**Maximum zone-centre phonon frequency without LO shift, density and Fermi velocity of crystals that contain nickel**

None of the values below were measured. The maximum zone-centre phonon frequency without LO shift, density and Fermi velocity of these 14 crystals that contain nickel were calculated with PBE in VASP. The mean atomic mass is not a result of the calculations. It follows directly from the chemical formula.

<table>
<tr><th>crystal</th><th>structure</th><th>max. phonon at Γ, no LO shift (cm⁻¹)</th><th>density (g/cm³)</th><th>mean Fermi velocity (×10⁵ m/s)</th><th>mean atomic mass (u)</th></tr>
<tr><td>NiAu2Pd</td><td>P4/mmm</td><td>204.54</td><td>14.996</td><td>2.87</td><td>140</td></tr>
<tr><td>NiCu2Pt</td><td>C2/m</td><td>243.92</td><td>12.454</td><td>4.63</td><td>95</td></tr>
<tr><td>Fe2NiPt</td><td>Cmmm</td><td>272.73</td><td>11.883</td><td>4.22</td><td>91</td></tr>
<tr><td>MnTlNi2</td><td>Heusler</td><td>197.39</td><td>10.833</td><td>4.55</td><td>94</td></tr>
<tr><td>NiPtTe2</td><td>P-3m1</td><td>181.19</td><td>10.338</td><td>5.12</td><td>127</td></tr>
<tr><td>Ni2Pd</td><td>CdI2 type</td><td>255.24</td><td>9.836</td><td>2.49</td><td>75</td></tr>
<tr><td>MnInNi2</td><td>Heusler</td><td>215.57</td><td>8.562</td><td>4.66</td><td>72</td></tr>
<tr><td>MnGaNi2</td><td>Heusler</td><td>245.57</td><td>8.215</td><td>4.22</td><td>61</td></tr>
<tr><td>NiH</td><td>rock salt</td><td>524.84</td><td>7.691</td><td>4.07</td><td>30</td></tr>
<tr><td>In2NiSn</td><td>Heusler</td><td>111.02</td><td>7.651</td><td>5.80</td><td>102</td></tr>
<tr><td>FeNi2Si</td><td>Heusler</td><td>277.98</td><td>7.412</td><td>3.50</td><td>50</td></tr>
<tr><td>TiZnNiCu</td><td>P4mm</td><td>257.38</td><td>7.234</td><td>3.07</td><td>59</td></tr>
<tr><td>TiNi</td><td>P2_1/m</td><td>241.58</td><td>6.410</td><td>1.97</td><td>53</td></tr>
<tr><td>Al2Ni</td><td>Immm</td><td>440.28</td><td>4.613</td><td>7.72</td><td>38</td></tr>
</table>

By and large, the higher the mean atomic mass, the lower the maximum zone-centre phonon frequency without LO shift. Not every pair fits. With a mean atomic mass of 91 u, Fe2NiPt is ahead of TiNi at 53 u, but its maximum zone-centre phonon frequency without LO shift of 272.73 cm⁻¹ is higher than the 241.58 cm⁻¹ of TiNi.